Computed lattice parameter c, transverse speed of sound and minimum direct gap for crystals of space group P4/nmm that contain arsenic

Here are 6 crystals of space group P4/nmm that contain arsenic, each with its lattice parameter c, transverse speed of sound and minimum direct gap. The numbers come from calculations with PBEsol, run in Quantum ESPRESSO 7.5.

| crystal | c (Å) | transverse speed of sound (km/s) | minimum direct gap (eV) |
|---|---|---|---|
| BaZnAsF | 9.43 | 1.818 | 0.215 |
| SrZnAsF | 9.00 | 2.474 | 0.685 |
| KMgAs | 7.71 | 2.554 | 1.249 |
| NaMgAs | 7.13 | 2.659 | 0.989 |
| NaZnAs | 7.05 | 2.278 | 0.408 |
| LiBeAs | 6.14 | 3.219 | 1.267 |

Of all the crystals here, LiBeAs has the largest minimum direct gap, at 1.267 eV. BaZnAsF has the smallest, at 0.215 eV. In most cases, the crystals with the higher transverse speed of sound also show the larger minimum direct gap.

Compare NaMgAs with KMgAs. The transverse speed of sound is 2.659 km/s for NaMgAs and 2.554 km/s for KMgAs. The minimum direct gap is 0.989 eV for NaMgAs and 1.249 eV for KMgAs. So NaMgAs has the higher transverse speed of sound but the smaller minimum direct gap. On average, the minimum direct gap is 0.436 eV for the 3 crystals that contain zinc. For the rest, it is 1.168 eV.